Results for crystals of space group P4mm: maximum atomic spin moment and density of states near the Fermi level

This table gives the maximum atomic spin moment and density of states near the Fermi level of 9 crystals of space group P4mm. The values are results of calculations with rSCAN in VASP. A prior relaxation with PBEsol provided the crystal structures. The column for mean atomic mass is taken from the formula alone, not from the calculations.

| crystal | max. spin moment of an atom (μB) | mean atomic mass (u) | DOS within 0.2 eV of the Fermi level (states/eV per atom) |
|---|---|---|---|
| MnFe6CoNi2 | 3.075 | 57 | 0.7 |
| Mn3GaCo3Ge | 2.903 | 60 | 0.8 |
| Fe6CoNi2Pd | 3.057 | 62 | 0.7 |
| AlGaCoPd | 0.946 | 66 | 0.3 |
| Fe6CoNi2Pt | 3.069 | 71 | 0.6 |
| MnFeNiPt | 3.852 | 91 | 0.8 |
| Fe3Ni3Pt2 | 3.138 | 92 | 0.6 |
| Co3Ni3Pt2 | 2.022 | 93 | 0.9 |
| Co3Pd3Pt2 | 2.121 | 111 | 0.7 |

Among these crystals, the maximum atomic spin moment of MnFeNiPt is largest, namely 3.852 μB. That of AlGaCoPd is smallest, namely 0.946 μB. No clear connection between the mean atomic mass and the maximum atomic spin moment can be seen here. Consider the 5 crystals that contain iron. Their mean maximum atomic spin moment is 3.238 μB. The remaining crystals average 1.998 μB.